Each row gives one of 7 crystals of three elements. The columns hold the elastic constant C13 and minimum optical phonon frequency, as calculated with MACE-MPA-0 in MACE.

| crystal | structure | C13 (GPa) | min. optical phonon at Γ (cm⁻¹) |
|---|---|---|---|
| NbAlN | P31m | 168.8 | 147.7 |
| FeCo6Pt | P4/mmm | 153.0 | 108.4 |
| Co3NiRu4 | P4/mmm | 248.9 | 104.6 |
| AlGa8Ni6 | R-3 | 70.9 | 79.7 |
| Mg3Cu8Pd | P-4m2 | 71.6 | 63.0 |
| Si4Ge5Pb | R3m | 42.9 | 33.0 |
| Co3Ag3Sn2 | R3m | 66.0 | 28.5 |

Where the minimum optical phonon frequency is higher, the elastic constant C13 is mostly higher too. NbAlN and Co3NiRu4 do not fit the tendency. The minimum optical phonon frequency is 147.7 cm⁻¹ for NbAlN and 104.6 cm⁻¹ for Co3NiRu4. The elastic constant C13 is 168.8 GPa for NbAlN and 248.9 GPa for Co3NiRu4, so the elastic constant C13 of NbAlN is lower. The mean elastic constant C13 is 156.0 GPa for the 3 crystals that contain cobalt. It is 88.5 GPa for the remaining ones. The highest elastic constant C13 here is 248.9 GPa, for Co3NiRu4. The lowest is 42.9 GPa, for Si4Ge5Pb.